A table of maximum shift of a host atom and gap between filled and empty levels for tin vacancies in crystals that contain selenium

Here we have 8 tin vacancies in crystals that contain selenium, and for each one the maximum shift of a host atom and gap between filled and empty levels were calculated with PBE, using VASP 6.6.1.

```
crystal     crystal structure                                                                defect  max. shift of a host atom (Å)  gap between filled and empty levels (eV)
Sn2SeS3                  Ima2                   Sn vacancy (next to 4 S and 2 Se), cell of 23 atoms                            1.1                                      0.85
TiSn3Se2S6                 Cm                   Sn vacancy (next to 5 S and 1 Se), cell of 23 atoms                            1.1                                      0.56
SnSeS                    Imma                   Sn vacancy (next to 2 S and 4 Se), cell of 23 atoms                            0.9                                      0.17
SnSe2                   Fd-3m                                          Sn vacancy, cell of 23 atoms                            0.9                                      0.05
SnPbTeSe                  R3m                                          Sn vacancy, cell of 27 atoms                            0.2                                      0.00
Ge3SnSe3S                 R3m                                          Sn vacancy, cell of 31 atoms                            0.6                                      0.00
SnPb2SeS2                P3m1  Sn vacancy, +1% biaxial strain in the (0001) plane, cell of 23 atoms                            0.3                                      0.00
Sn3TeSe2                 Immm                            Sn vacancy (site 2 of 2), cell of 29 atoms                            0.2                                      0.00
```

Looking across the table, a larger maximum shift of a host atom tends to come with a larger gap between filled and empty levels. Averaged over the 5 crystals that contain sulfur, the gap between filled and empty levels is 0.32 eV. For the remaining ones it is 0.02 eV.